## Exercise: electron affinity, ionisation energy and band gap across films with (11-20) faces

Consider 9 films with (11-20) faces. For each of them, electron affinity, ionisation energy and band gap were calculated with revPBE, using GPAW 26.7.0, and the results are collected in the table. These values were computed on structures relaxed beforehand with PBE.

| crystal | crystal structure | film | electron affinity (eV) | ionisation energy (eV) | band gap (eV) |
|---|---|---|---|---|---|
| AlGaSbP(11-20) | P3m1 | 6.2 Å | 4.428 | 4.99 | 0.57 |
| CaClF(11-20) | P6_3/mmc | 7.8 Å | 1.543 | 6.94 | 5.40 |
| BaSrF4(11-20) | R-3m | 8.6 Å | 0.889 | 6.29 | 5.40 |
| CdS(11-20) | wurtzite | 4.2 Å | 3.525 | 6.09 | 2.57 |
| Y2Al2SeO5(11-20) | – | 11 Å, Se at the surface | 4.060 | 6.90 | 2.84 |
| MgZnO2(11-20) | P3m1 | 8.2 Å | 3.402 | 5.58 | 2.17 |
| MgSnBi2(11-20) | R3m | 4.8 Å | 3.766 | 4.44 | 0.67 |
| Zr2Rh2BiSb(11-20) | R3m | 9.0 Å | 3.617 | 3.86 | 0.24 |
| MgHgS2(11-20) | R3m | 6.2 Å | 3.995 | 5.81 | 1.81 |

If the rows are compared pairwise, the one with the larger band gap usually also has the higher ionisation energy. BaSrF4(11-20) runs against this trend. Its band gap is larger than that of Y2Al2SeO5(11-20) (5.40 eV against 2.84 eV), yet its ionisation energy is lower (6.29 eV against 6.90 eV).